**Band gaps of crystals of space group P1: calculated values**

The table lists the band gaps of 13 crystals of space group P1, as calculated at the PBE level with GPAW 26.7.0. The crystal structures had been relaxed beforehand with PBEsol. The mean atomic mass is not a result of the calculations but follows directly from the chemical formula.

```
crystal         mean atomic mass (u)  band gap (eV)
Na8GeSnO6                       29.5          1.835
Ga12BiSb2As3P6                  70.8          0.000
MgZn2SnO4                       42.2          1.180
KNaGa2O4                        33.2          3.090
Si4Ge4SnPb3                     95.3          0.000
Al2Ga3InN6                      38.5          2.110
Mg4Si2GeSnN8                    28.5          2.852
SiGeC2O8                        21.1          4.915
Si3GeSnC                        47.9          0.279
Pd4TeSeS6                       68.7          0.000
Mg2Zn4CdSnO8                    41.8          0.976
TaNbTeSe7                       95.4          0.000
ReWMo2As4P4                     82.1          0.000
```

The 5 crystals that contain oxygen have a mean band gap of 2.399 eV, while the mean for the others is 0.655 eV. Where the band gap is larger, the mean atomic mass is mostly lower. MgZn2SnO4 goes against this: its band gap is larger than that of Mg2Zn4CdSnO8 (1.180 eV against 0.976 eV), yet its mean atomic mass is higher (42.2 u against 41.8 u).